For 6 crystals of space group P-1 I calculated the effective hole mass and minimum direct gap with r2SCAN+D3(BJ), running the calculations in GPAW. The table lists the results.

```
crystal    hole mass (mₑ)  minimum direct gap (eV)
Al2Ge4O11            3.27                    2.968
PBr2                 1.46                    2.280
PCl2                 1.33                    2.756
MnS2                 1.25                    0.434
Hf3Se2S4             0.74                    1.679
Zr3Se2S4             0.72                    1.467
```

On the whole, a larger minimum direct gap goes with a larger effective hole mass in this table. This does not hold for PCl2 and PBr2: PCl2 has the larger minimum direct gap of the two, 2.756 eV against 2.280 eV, and still the smaller effective hole mass, 1.33 mₑ against 1.46 mₑ.

The minimum direct gap is largest for Al2Ge4O11, at 2.968 eV, and smallest for MnS2, at 0.434 eV. Averaged over the 3 crystals that contain sulfur, the minimum direct gap is 1.193 eV. For the rest it is 2.668 eV.